The 6 crystals with the half-Heusler structure in the table are listed with their lattice parameter a, phonon-limited electron mobility at 300 K, band gap and density. These were obtained from calculations with r2SCAN in VASP. For the mobility, the bands were fitted to HSE06 in VASP, and the electron–phonon couplings come from a GGA in Quantum ESPRESSO.

\begin{tabular}{lrrrr}
\hline
crystal & a (Å) & electron mobility at 300 K (cm²/(V s)) & band gap (eV) & density (g/cm³) \\
\hline
ZrInAu & 6.470 & 494.2 & 0.59 & 9.884 \\
TiGaAu & 6.051 & 212.5 & 0.75 & 9.432 \\
NbRhSn & 6.169 & 713.8 & 0.88 & 8.899 \\
ScRhTe & 6.282 & 132.6 & 0.79 & 7.379 \\
LiZnSb & 6.345 & 202.7 & 1.22 & 5.046 \\
LiGaC & 4.949 & 518.0 & 1.28 & 4.858 \\
\hline
\end{tabular}

The band gap ranges from 0.59 eV for ZrInAu to 1.28 eV for LiGaC. The density tends to fall as the band gap rises. An exception: NbRhSn, with a larger band gap than ScRhTe (0.88 eV against 0.79 eV), has a density of 8.899 g/cm³, which is higher than the 7.379 g/cm³ of ScRhTe.